# Data on crystals of space group I4mm that contain nitrogen: minimum optical phonon frequency, density and maximum zone-centre phonon frequency without LO shift

Listed here are 9 crystals of space group I4mm that contain nitrogen with their minimum optical phonon frequency, density and maximum zone-centre phonon frequency without LO shift. All values were calculated with MACE-MPA-0 in MACE.

```
crystal	min. optical phonon at Γ (cm⁻¹)	density (g/cm³)	max. phonon at Γ, no LO shift (cm⁻¹)
ScAlGaN3	-107.5	5.02	619.97
Hf2TiCN2	118.5	10.93	553.36
ZrTi3VN5	103.1	5.84	550.55
Sc4In2BN7	-586.2	5.27	1082.20
ZrAlMoN3	-29.5	6.71	537.54
ZrVMoN3	80.5	7.20	592.97
ZrTi3NbN5	92.4	6.28	565.02
ZrTi3TaN5	84.7	7.69	588.28
YScGaN3	-191.2	5.32	573.94
```

On the whole, the density follows the minimum optical phonon frequency, with a higher minimum optical phonon frequency usually accompanied by a higher density. Compared with ZrVMoN3, ZrTi3VN5 has the higher minimum optical phonon frequency (103.1 cm⁻¹ against 80.5 cm⁻¹), but its density, 5.84 g/cm³, is lower than the 7.20 g/cm³ of ZrVMoN3. Down one group of the periodic table, with all else unchanged, the density increases at every step: ZrTi3VN5 5.84 g/cm³, ZrTi3NbN5 6.28 g/cm³, ZrTi3TaN5 7.69 g/cm³. Taking only the 3 crystals that contain scandium, the mean density comes to 5.20 g/cm³. The remaining crystals give 7.44 g/cm³. A negative value in the frequency columns marks an imaginary frequency. Such a value shows that the structure, in this form, is not stable.